Collected below are the volume per atom, maximum zone-centre phonon frequency without LO shift, density and minimum optical phonon frequency of 8 crystals of four elements, obtained from PBEsol calculations carried out with SIESTA.

```
crystal     structure  volume per atom (Å³)  max. phonon at Γ, no LO shift (cm⁻¹)  density (g/cm³)  min. optical phonon at Γ (cm⁻¹)
Sr2LaTaO6         R-3                  15.1                                773.80            6.509                               85
Y2GaInN4        P-42m                  15.7                                598.93            5.527                              116
KTiCuN2         P-4m2                  15.6                                545.21            3.812                               94
GaIn2As2N        P3m1                  22.3                                500.28            5.756                               36
KLi4Ag3S4       P-43m                  18.9                                377.81            3.795                               36
Li2CdGeTe4      I-42m                  30.9                                359.40            4.767                               23
VCd2SbAs4        Pmm2                  26.4                                351.84            5.484                               25
ZnHg4Te4Se        I-4                  31.3                                195.29            7.729                               32
```

- No clear relation between density and volume per atom emerges from this table.
- Density is the mean atomic mass divided by the volume per atom. With the mass in u and the volume in Å³, multiplying by 1.6605 gives g/cm³.
- Within this set, ZnHg4Te4Se shows the highest density and KLi4Ag3S4 the lowest.